Calculations with rSCAN in VASP gave densities of states near the Fermi level for 13 crystals that contain selenium, as tabulated below. Crystal structures were relaxed beforehand with r2SCAN. The mean atomic mass needs no calculation. It is fixed by the formula.

| crystal | structure | mean atomic mass (u) | DOS within 0.2 eV of the Fermi level (states/eV per atom) |
|---|---|---|---|
| Fe3SeO6 | R3 | 34.25 | 0.871 |
| CoHSe2 | Cmcm | 54.47 | 0.292 |
| Zn2GaCuSe4 | R3m | 72.49 | 0.221 |
| Cu2GeSe3 | Imm2 | 72.77 | 0.129 |
| AlGaIn2Se4 | I-42m | 80.28 | 0.030 |
| Mo4Se3 | R-3m | 88.67 | 0.500 |
| TaNbSe5 | Pm | 95.53 | 0.590 |
| ZnPbSeS | P4/mmm | 95.90 | 0.172 |
| Pd4Se | P-42_1c | 100.93 | 0.463 |
| CdPbSeS | P4/mmm | 107.66 | 0.117 |
| Au2GeSe3 | Imm2 | 117.25 | 0.261 |
| HgPbSeS | P4/mmm | 129.71 | 0.208 |
| Hg3SnTe2Se2 | Pmmm | 141.70 | 0.269 |

Values of density of states near the Fermi level range from 0.030 states/eV per atom for AlGaIn2Se4 to 0.871 states/eV per atom for Fe3SeO6. No clear link between density of states near the Fermi level and mean atomic mass appears in these data.